The formation energies of 10 crystals of space group Pmm2 are given below. These values come from calculations with PBE in GPAW. The mean atomic mass is not a calculated result. It follows directly from the chemical formula.

| crystal | formation energy (eV/atom) | mean atomic mass (u) |
|---|---|---|
| Ti2TaNbSi8 | -0.447 | 49.52 |
| KNb2BiO6 | -2.121 | 52.99 |
| Ti3WSi4 | -0.384 | 54.97 |
| NiMoSiGe | -0.148 | 63.84 |
| InB3Sb4 | 0.416 | 79.29 |
| Cd2Sn2TeSeS2 | -0.378 | 91.62 |
| ZrHfSiGe | -0.521 | 92.61 |
| InAlSb2 | 0.066 | 96.33 |
| MgZnCd2Te3Se | -0.611 | 97.03 |
| Cu2AuPdSn4 | -0.171 | 113.17 |

Plotting the formation energy against the mean atomic mass would give a scattered picture. In this table the two show no clear connection. For InB3Sb4 the formation energy is 0.416 eV/atom, the highest value in the table. For KNb2BiO6 it is -2.121 eV/atom, the lowest value.